Crystals of space group P4/mmm: effective electron mass, minimum direct gap, formation energy and mean nearest-neighbour distance

11 crystals of space group P4/mmm, effective electron mass, minimum direct gap, formation energy and mean nearest-neighbour distance. All values calculated with SCAN in VASP.

| crystal | electron mass (mₑ) | minimum direct gap (eV) | formation energy (eV/atom) | mean nearest-neighbour distance (Å) |
|---|---|---|---|---|
| SrCaZr2O6 | 0.5 | 4.2 | -3.5623 | 2.229 |
| Ba2ZrHfO6 | 0.5 | 4.0 | -3.7290 | 2.253 |
| HfAl2PbO6 | 0.5 | 3.4 | -2.8197 | 1.973 |
| CaZr2PbO6 | 0.7 | 3.2 | -3.0962 | 2.225 |
| MgZrAl2O6 | 0.7 | 3.1 | -3.0439 | 1.948 |
| KLaSn2O6 | 0.2 | 2.8 | -2.4428 | 2.181 |
| CsPbI2Br | 0.2 | 1.6 | -1.3581 | 3.305 |
| Ba2TiPbO6 | 0.3 | 1.5 | -2.6885 | 2.186 |
| SrTiAl2O6 | 1.0 | 1.0 | -2.9807 | 1.957 |
| CsGeI2Br | 0.1 | 0.5 | -1.1411 | 3.114 |
| CsSnI2Br | 0.1 | 0.4 | -1.2484 | 3.260 |

Mean nearest-neighbour distance and effective electron mass tend to move in opposite directions: where mean nearest-neighbour distance is larger, effective electron mass is mostly smaller. Compare Ba2ZrHfO6 and KLaSn2O6: mean nearest-neighbour distance 2.253 Å against 2.181 Å, effective electron mass 0.5 mₑ against 0.2 mₑ. Here the larger mean nearest-neighbour distance comes with an effective electron mass that is larger.